For this exercise we computed the formation energy, density and mean nearest-neighbour distance of 11 crystals of space group P3m1 with r2SCAN, using VASP 6.6.1, and collected the results in the following table.

```
crystal,formation energy (eV/atom),density (g/cm³),mean nearest-neighbour distance (Å)
AlW,0.143,11.16,2.7631
GaInN2,-0.321,6.53,1.9977
Sr4Al3InSn4,-0.550,4.79,2.9796
Ga8P3N5,-0.370,5.19,2.0478
Si3Ge3Sn2,0.101,4.55,2.4439
SiSnPbC,0.549,7.03,2.3265
V4GeSnC4,0.155,5.45,2.0301
ZrNb2MoN4,-1.076,8.11,2.2172
HgPbTeS,-0.214,6.74,2.7767
MgHgO2,-1.522,7.39,2.0251
SiGe4Sn8Pb3,0.148,6.12,2.6559
```

As for the density, the two ends of the range are marked by AlW with 11.16 g/cm³ and by Si3Ge3Sn2 with 4.55 g/cm³. For this set of crystals, the density neither rises nor falls in any recognisable way with the mean nearest-neighbour distance.